The table lists 7 crystals of space group Pbcn that contain oxygen with their lattice parameter c and volume per atom, calculated with r2SCAN+D3(BJ) in the unnamed plane-wave code.

| crystal | c (Å) | volume per atom (Å³) |
|---|---|---|
| LaSbO4 | 5.117 | 15.0 |
| Y2O3 | 5.862 | 14.0 |
| In2O3 | 5.597 | 12.2 |
| SnO2 | 5.227 | 11.8 |
| NbAlO4 | 4.748 | 10.0 |
| Ga2O3 | 5.097 | 9.3 |
| GeO2 | 4.761 | 9.1 |

LaSbO4 has the largest volume per atom (15.0 Å³) and GeO2 the smallest volume per atom (9.1 Å³). Where the volume per atom is larger, the lattice parameter c is mostly larger too. An exception is LaSbO4: its volume per atom is larger than that of In2O3 (15.0 Å³ against 12.2 Å³), yet its lattice parameter c is smaller (5.117 Å against 5.597 Å).